The table lists the density of states near the Fermi level, distance to the site's neighbours and change in volume per atom of 13 point defects in crystals that contain rhenium. All values were calculated with r2SCAN in VASP.

```
crystal	crystal structure	defect	DOS within 0.4 eV of the Fermi level (states/eV per atom)	mean distance to neighbours (Å)	change in volume (%)
ReB2	P6_3/mmc	Se-doped, cell of 24 atoms	0.15	2.094	5.1
ReMoTe2S2	Imm2	25% Sb	0.49	2.671	2.1
Ti2ReB2	P4/mbm	12.5% F	0.34	2.114	2.0
ReW2O9	Cmmm	Nb-doped, cell of 24 atoms	0.10	1.979	1.5
ReSi	P2_13	Cd-doped, cell of 32 atoms	0.56	2.797	1.3
Re2C	P6_3/mmc	Ag-doped, cell of 24 atoms	0.34	2.310	1.0
BaReO3	cubic perovskite	F-doped, cell of 40 atoms	0.55	2.165	0.9
ReW3O12	P4/mmm	N-doped, cell of 32 atoms	0.12	1.869	0.4
Re	hcp	Mo-doped, cell of 36 atoms	0.81	2.772	0.2
Re3MoO12	P4/mmm	Cl-doped, cell of 32 atoms	0.25	2.339	-0.9
ReO3	ReO3 type	V-doped, cell of 32 atoms	0.22	1.885	-1.0
UReB4	Cmmm	Hf-doped, cell of 24 atoms	0.54	2.764	-1.4
AlRe3	Cmcm	C-doped, cell of 24 atoms	0.64	2.538	-3.5
```

Where the density of states near the Fermi level was higher, the distance to the site's neighbours was mostly larger too. F-doped BaReO3 and ReMoTe2S2 with 25% Sb did not fit this. The density of states near the Fermi level of F-doped BaReO3 was higher (0.55 states/eV per atom against 0.49 states/eV per atom), but its distance to the site's neighbours, 2.165 Å, was smaller than the 2.671 Å of ReMoTe2S2 with 25% Sb. The highest density of states near the Fermi level in the table belonged to Mo-doped Re (0.81 states/eV per atom), the lowest to Nb-doped ReW2O9 (0.10 states/eV per atom).